The numbers below are calculated, not measured. They give volume per atom and density for 15 crystals of two elements, from RPBE runs in VASP. The mean atomic mass isn't a calculated result. It follows from the formula.

| crystal | structure | volume per atom (Å³) | mean atomic mass (u) | density (g/cm³) |
|---|---|---|---|---|
| Be2C | antifluorite | 6.9 | 10 | 2.4 |
| SiC | wurtzite | 10.6 | 20 | 3.1 |
| CuO | zinc blende | 12.1 | 40 | 5.5 |
| AlNi | CsCl type | 12.4 | 43 | 5.7 |
| Fe3Cl | Fm-3m | 13.9 | 51 | 6.1 |
| BeAu | rock salt | 14.7 | 103 | 11.7 |
| SiO2 | P4_12_12 | 15.7 | 20 | 2.1 |
| NiP | zinc blende | 16.4 | 45 | 4.5 |
| Al2Cu | P4/mmm | 16.8 | 39 | 3.9 |
| Al2Au | antifluorite | 18.9 | 84 | 7.4 |
| GaAs | zinc blende | 24.5 | 72 | 4.9 |
| GaBi | rock salt | 27.9 | 139 | 8.3 |
| SnTe3 | Fm-3m | 29.9 | 125 | 7.0 |
| InAs | wurtzite | 30.6 | 95 | 5.1 |
| InBi | P4/nmm | 32.3 | 162 | 8.3 |

Density and mean atomic mass tend to go together. Where the density is higher, the mean atomic mass is usually higher too. GaAs and AlNi are a counterexample. With 5.7 g/cm³ against 4.9 g/cm³, AlNi has the higher density. But its mean atomic mass is lower: 43 u, against 72 u for GaAs. GaAs comes out less dense than AlNi. Its atoms are heavier, but its volume per atom is larger: 24.5 Å³ against 12.4 Å³. That is the whole reason. For density, BeAu is at the top with 11.7 g/cm³. SiO2 is at the bottom with 2.1 g/cm³.